For 8 point defects in crystals that contain oxygen, maximum atomic spin moment and maximum gap near the Fermi level were calculated with DD-PBE0 using the unnamed code. The results are listed below. Geometries come from an earlier relaxation with r2SCAN.

\begin{tabular}{lrrrr}
\hline
crystal & crystal structure & defect & max. spin moment of an atom (μB) & max. gap near the Fermi level (eV) \\
\hline
WO3 & P4/nmm & Rh-doped, cell of 32 atoms & 0.948 & 0.82 \\
BaCu2O2 & I4\_1/amd & Cd-doped, cell of 30 atoms & 0.134 & 1.24 \\
BiFeO3 & R3c & Au-doped, cell of 40 atoms & 3.811 & 1.43 \\
GeO2 & rutile & Nb-doped, cell of 24 atoms & 0.548 & 2.14 \\
MgVO3 & Cmcm & Fe-doped, cell of 40 atoms & 3.818 & 2.29 \\
Sc2O3 & C2/m & Ti-doped, cell of 45 atoms & 0.730 & 2.78 \\
Ca2Sn3O8 & C2/m & Ga-doped, cell of 26 atoms & 0.236 & 3.74 \\
YGaO3 & Pnma & Cd-doped, cell of 40 atoms & 0.224 & 4.26 \\
\hline
\end{tabular}

Of all entries, Cd-doped YGaO3 shows the largest maximum gap near the Fermi level and Rh-doped WO3 the smallest: 4.26 eV against 0.82 eV. Knowing maximum atomic spin moment gives no clear indication of maximum gap near the Fermi level for these crystals.